### The density and volume per atom of crystals of three elements

The density and volume per atom of 9 crystals of three elements are listed below. They were computed with VASP, using PBEsol. The mean atomic mass is not a result of the calculations. It follows from the formula.

| crystal | mean atomic mass (u) | density (g/cm³) | volume per atom (Å³) |
|---|---|---|---|
| HfTi3O8 (P2) | 37.51 | 5.86 | 10.6 |
| BaCO3 (R-3c) | 39.47 | 3.93 | 16.7 |
| Zr4Ti3N7 (C2/m) | 43.32 | 6.67 | 10.8 |
| V6SiSn (Pm-3) | 56.56 | 6.85 | 13.7 |
| TiNiCu6 (Pmm2) | 60.98 | 8.60 | 11.8 |
| Sc2TeSe (R-3m) | 74.12 | 5.59 | 22.0 |
| NbCu3Se4 (I-42m) | 74.93 | 5.86 | 21.2 |
| AgBiS2 (P4/mmm) | 95.24 | 7.38 | 21.4 |
| In2TeS (Fmmm) | 97.32 | 5.76 | 28.1 |

The volume per atom and the mean atomic mass tend to rise together. Where the volume per atom is larger, the mean atomic mass is mostly higher too. BaCO3 and TiNiCu6 go against this tendency. The volume per atom of BaCO3 is larger, 16.7 Å³ against 11.8 Å³. Yet its mean atomic mass is lower, 39.47 u against 60.98 u. If only the 3 crystals that contain titanium are counted, the mean volume per atom is 11.1 Å³. The other crystals give a mean of 20.5 Å³.